Calculated formation energy, density and volume per atom of crystals that contain titanium

For this exercise I calculated the formation energy, density and volume per atom of 10 crystals that contain titanium with PET-OMAD-S, running UPET, and collected the results in the table below. The formula alone fixes the mean atomic mass, so this column does not depend on the calculations.

```
crystal,structure,mean atomic mass (u),formation energy (eV/atom),density (g/cm³),volume per atom (Å³)
ZrTi4N5,Immm,35.27,-1.926,5.960,9.828
ZrHfTi2N4,R3m,52.68,-1.930,8.369,10.453
Hf2TiNbN4,Pmn2_1,69.22,-1.747,10.802,10.642
HfTiSi4N8,Pm,32.20,-1.231,4.525,11.815
ZrTiN,Pmn2_1,51.03,-1.417,6.116,13.857
TiPtSi,Pnma,90.34,-1.073,10.320,14.537
HfTi2VSi4,Pmmm,54.69,-0.500,6.218,14.606
TiNbMo4,P2/m,87.43,-0.110,9.294,15.620
TiTaGe4,F222,86.56,-0.424,9.186,15.646
TiNbMo2,P2/m,83.17,-0.082,8.722,15.834
```

The density ranges from 4.525 g/cm³ for HfTiSi4N8 up to 10.802 g/cm³ for Hf2TiNbN4. On the whole, mean atomic mass rises with density in this table, though not in every case. Compare Hf2TiNbN4 with TiNbMo4: with density values of 10.802 g/cm³ and 9.294 g/cm³, the density of Hf2TiNbN4 is higher. Its mean atomic mass, however, is lower, at 69.22 u against 87.43 u. Why is TiNbMo4 less dense than Hf2TiNbN4 when its atoms are heavier? Each atom takes up more space, 15.620 Å³ against 10.642 Å³. Density is mean atomic mass over volume per atom, so the larger volume outweighs the extra mass. If I take only the 3 crystals that contain niobium, the mean density is 9.606 g/cm³. Without them it is 7.242 g/cm³.

Whether all of these crystals can be made is not something these calculations show. Some of them exist only on paper.